Crystals of two elements: density of states near the Fermi level and Fermi velocity

For 11 crystals of two elements, the density of states near the Fermi level and Fermi velocity were calculated with SCAN using VASP, and the results are collected in the table below. Before these calculations, all structures were relaxed using PBEsol. Note the mean atomic mass column: it comes straight from the formula rather than from the calculations.

\begin{tabular}{lrrrr}
\hline
crystal & structure & DOS within 0.2 eV of the Fermi level (states/eV per atom) & mean Fermi velocity (×10⁵ m/s) & mean atomic mass (u) \\
\hline
CoMo & R-3m & 0.8 & 5.33 & 77 \\
FeAu & R-3m & 0.8 & 4.28 & 126 \\
IrRu & WC type & 0.8 & 6.01 & 147 \\
CoNi & CsCl type & 0.9 & 4.11 & 59 \\
CoSi2 & fluorite & 0.3 & 7.95 & 38 \\
InCd2 & I4/mmm & 0.3 & 12.49 & 113 \\
ZrN & rock salt & 0.3 & 10.71 & 53 \\
VB2 & P6/mmm & 0.4 & 5.20 & 24 \\
ZrPt & Cmcm & 0.4 & 4.91 & 143 \\
Mo2N & R-3m & 0.5 & 4.19 & 69 \\
PtSi & CsCl type & 0.3 & 10.55 & 112 \\
\hline
\end{tabular}

The Fermi velocity ranges from 4.11 ×10⁵ m/s for CoNi to 12.49 ×10⁵ m/s for InCd2. There is a general tendency for the density of states near the Fermi level to fall as the Fermi velocity rises: a higher Fermi velocity mostly goes with a lower density of states near the Fermi level.

The trend does not hold everywhere. Compare IrRu and ZrPt, with a Fermi velocity of 6.01 ×10⁵ m/s and 4.91 ×10⁵ m/s respectively. Although IrRu has the higher Fermi velocity, its density of states near the Fermi level of 0.8 states/eV per atom is higher than the 0.4 states/eV per atom found for ZrPt. Compare CoNi and Mo2N. Their Fermi velocities are close, 4.11 ×10⁵ m/s and 4.19 ×10⁵ m/s, yet their densities of states near the Fermi level are not: 0.9 states/eV per atom for CoNi against 0.5 states/eV per atom for Mo2N.